The table below lists the ionisation energy, band gap and mean nearest-neighbour distance of 15 films that contain oxygen, calculated with PBE in Quantum ESPRESSO 7.5.

| crystal | crystal structure | film | ionisation energy (eV) | band gap (eV) | mean nearest-neighbour distance (Å) |
|---|---|---|---|---|---|
| RbLaO2(11-20) | R-3m | 7.5 Å | 3.2 | 2.0 | 2.41 |
| Cs2HgO2(110) | I4/mmm | 6.4 Å | 3.5 | 2.1 | 2.33 |
| Rh2O3(0001) | R-3c | 7.0 Å | 4.9 | 0.3 | 1.99 |
| HfO2(100) | P4_2/nmc | 9.0 Å | 5.0 | 3.1 | 2.07 |
| CaMnO3(100) | Pnma | 10.7 Å | 5.5 | 0.3 | 1.93 |
| MgZnO2(100) | Pmn2_1 | 6.6 Å | 5.8 | 2.2 | 1.93 |
| ZnO(10-10) | wurtzite | 11.4 Å | 5.8 | 0.9 | 1.94 |
| LaAlO3(100) | I4/mcm | 8.1 Å | 6.1 | 3.7 | 1.98 |
| AlGaO3(100) | C2/m | 15.7 Å | 6.9 | 2.7 | 1.85 |
| HfGeO4(010) | Cmmm | 13.4 Å | 7.3 | 1.4 | 1.94 |
| HfTiO4(010) | Pc | 5.0 Å | 7.7 | 3.4 | 1.92 |
| TiO2(010) | Pbca | 9.3 Å | 7.9 | 2.7 | 1.85 |
| TaAlO4(110) | I4_1md | 9.2 Å | 7.9 | 3.1 | 1.88 |
| SiO2(001) | – | 7 Å, O at the surface | 8.1 | 3.6 | 1.59 |
| SiGeO4(010) | P2_1/c | 4.4 Å | 8.6 | 3.1 | 1.75 |

Of all crystals in the table, SiGeO4(010) has the highest ionisation energy (8.6 eV), and RbLaO2(11-20) has the lowest ionisation energy (3.2 eV). In most cases, the crystals whose ionisation energy is higher are those whose mean nearest-neighbour distance is smaller. LaAlO3(100) and CaMnO3(100) go against this tendency. The ionisation energy is 6.1 eV for LaAlO3(100) and 5.5 eV for CaMnO3(100), so it is higher for LaAlO3(100), but the mean nearest-neighbour distance of LaAlO3(100) is larger: 1.98 Å compared with 1.93 Å. The tendency is broken once more by HfGeO4(010) and MgZnO2(100). Although the ionisation energy of HfGeO4(010) is higher (7.3 eV against 5.8 eV), the mean nearest-neighbour distance of HfGeO4(010) is larger, with 1.94 Å against 1.93 Å.